**A table of gap between filled and empty levels and maximum atomic spin moment for point defects in crystals that contain yttrium**

Take 16 point defects in crystals that contain yttrium. Their gap between filled and empty levels and maximum atomic spin moment were worked out with r2SCAN in VASP 6.6.1, and that is what the table shows.

| crystal | crystal structure | defect | gap between filled and empty levels (eV) | max. spin moment of an atom (μB) |
|---|---|---|---|---|
| YPO4 | I4_1/amd | P vacancy, cell of 35 atoms | 0.9 | 1.150 |
| Y2Si2O7 | P2_1/c | 25% Zr | 0.6 | 0.692 |
| La2YAlO6 | R-3 | 16.7% N | 0.8 | 0.559 |
| YNbO4 | C2/c | Y-on-Nb antisite, cell of 24 atoms | 0.7 | 0.514 |
| YS2 | C2/m | Zr-doped, cell of 24 atoms | 0.1 | 0.488 |
| YSc4N5 | C2/m | Sc vacancy (site 2 of 2), cell of 49 atoms | 0.0 | 0.345 |
| YAl3O6 | R3 | 8.33% Ge | 0.5 | 0.331 |
| YGa2N3 | P3m1 | Y vacancy, cell of 23 atoms | 1.1 | 0.304 |
| YScInN3 | Imm2 | Sc vacancy, cell of 29 atoms | 0.0 | 0.269 |
| NaYS2 | R-3m | Y vacancy, cell of 27 atoms | 0.0 | 0.268 |
| Y2Sc3N5 | Immm | Si-doped, cell of 30 atoms | 0.0 | 0.207 |
| Y3ScO6 | R3 | Ba-doped, cell of 30 atoms | 0.0 | 0.201 |
| Y2Sc2InN5 | R3m | Si-doped, cell of 30 atoms | 0.0 | 0.198 |
| BaY2O4 | spinel | Y interstitial, cell of 29 atoms | 0.0 | 0.171 |
| YTaO4 | C2/c | Sr-doped, cell of 24 atoms | 0.0 | 0.121 |
| YAsO4 | I4_1/a | Ca-doped, cell of 24 atoms | 0.0 | 0.082 |

Of all the crystals here, the maximum atomic spin moment is largest for the P vacancy in YPO4 (1.150 μB) and smallest for Ca-doped YAsO4 (0.082 μB). There is a tendency here: where the maximum atomic spin moment is larger, the gap between filled and empty levels is usually larger too. Compare Y2Si2O7 with 25% Zr with the Y vacancy in YGa2N3. The maximum atomic spin moment is larger for Y2Si2O7 with 25% Zr (0.692 μB against 0.304 μB), but the gap between filled and empty levels of Y2Si2O7 with 25% Zr is smaller (0.6 eV against 1.1 eV).